For 7 crystals of space group C2/m, the minimum direct gap, density and volume per atom were obtained from PBEsol calculations in VASP 6.6.1 and are collected in the following table. The mean atomic mass was obtained from the formula and not from the calculations.

```
crystal      mean atomic mass (u)  minimum direct gap (eV)  density (g/cm³)  volume per atom (Å³)
Pb7Bi4Se13                  138.0                     0.40              8.0                  28.5
Ba4Cu2P3Cl3                  73.0                     0.30              4.2                  28.5
In2S3                        65.2                     0.46              4.6                  23.4
Li4BrCl3                     26.8                     5.50              2.6                  17.1
Li7InO4                      18.9                     1.21              2.5                  12.6
Ge2OF5                       32.0                     3.70              4.6                  11.5
Mg3ZnO4                      25.3                     3.63              4.5                   9.4
```

The 3 crystals that contain oxygen have a mean volume per atom of 11.2 Å³, compared with 24.4 Å³ for the others. A higher mean atomic mass is generally accompanied by a larger volume per atom, although the trend is not strict. This tendency does not hold for Ge2OF5 and Li4BrCl3. Although Ge2OF5 has the higher mean atomic mass of the two (32.0 u against 26.8 u), its volume per atom, 11.5 Å³, is smaller than that of Li4BrCl3, 17.1 Å³.